### Calculated band gap, ionisation energy and electron affinity across sheets that contain cadmium

Using LDA in Quantum ESPRESSO 7.5, we calculated the band gap, ionisation energy and electron affinity of 7 sheets that contain cadmium, and the results are listed below. For the record, PBE+D3(BJ) was used to relax the crystal structures before these values were calculated.

| crystal | form | band gap (eV) | ionisation energy (eV) | electron affinity (eV) |
|---|---|---|---|---|
| CdPbI4 | single layer | 2.13 | 6.340 | 4.21 |
| HfCdCl6 | single layer | 3.52 | 8.131 | 4.62 |
| CaCdH4O4 | 3 layers | 2.56 | 4.788 | 2.23 |
| CdPb3O4 | single layer | 1.42 | 4.327 | 2.91 |
| CdCl2 | 2 layers | 3.45 | 8.122 | 4.67 |
| CdF2 | turned 180°, F over F | 3.36 | 9.176 | 5.82 |
| CdI2 | single layer | 2.24 | 6.472 | 4.23 |

- For band gap, the extremes are HfCdCl6 (3.52 eV), with the largest value, and CdPb3O4 (1.42 eV), with the smallest value.
- Crystals with a larger band gap tend to have a higher ionisation energy as well, though there are exceptions.
- Exceptions exist. For HfCdCl6, the band gap is 3.52 eV and the ionisation energy 8.131 eV, for CdF2 they are 3.36 eV and 9.176 eV, so the band gap of HfCdCl6 is larger while its ionisation energy is lower.